This entry collects 11 tin vacancies. For each one I list the defect formation energy and maximum shift of a host atom, calculated in MACE 0.3.16 at the MACE-MPA-0 level.

| crystal | crystal structure | defect | defect formation energy (eV) | max. shift of a host atom (Å) |
|---|---|---|---|---|
| Ca3SnO | Pm-3m | Sn vacancy, cell of 34 atoms | 3.92 | 0.060 |
| CoCu2SnS4 | I-42m | Sn vacancy, cell of 31 atoms | 1.84 | 0.097 |
| Si3GeSn4O16 | Imm2 | Sn vacancy (site 3 of 4), cell of 23 atoms | 10.60 | 0.108 |
| GeSnO4 | Cmmm | Sn vacancy, cell of 23 atoms | 10.28 | 0.161 |
| Sn2TeSe | R-3m | Sn vacancy, cell of 27 atoms | 0.42 | 0.167 |
| LiAg2Sn | Heusler | Sn vacancy, cell of 31 atoms | 1.28 | 0.228 |
| Pt2Sn3 | P6_3/mmc | Sn vacancy (10-fold site), cell of 29 atoms | 0.38 | 0.243 |
| SnGeSiC | P3m1 | Sn vacancy (site 1 of 3), cell of 35 atoms | 3.50 | 0.456 |
| Si2GeSn | P-4m2 | Sn vacancy, cell of 31 atoms | 2.04 | 0.587 |
| Sn2SeS3 | Imm2 | Sn vacancy (next to 4 S and 2 Se), cell of 23 atoms | 3.62 | 1.021 |
| Sn4Se7S | – | Sn vacancy (site 4 of 4), sheet, cell of 35 atoms | 3.25 | 1.269 |

I get the lowest defect formation energy for the Sn vacancy in Pt2Sn3 (0.38 eV) and the highest defect formation energy for the Sn vacancy in Si3GeSn4O16 (10.60 eV). I find no clear relation between the maximum shift of a host atom and the defect formation energy in this table. Averaged over the 3 crystals that contain oxygen, the defect formation energy is 8.27 eV. For the rest it is 2.04 eV. Defect energies are for neutral defects, with atoms exchanged with the pure elements.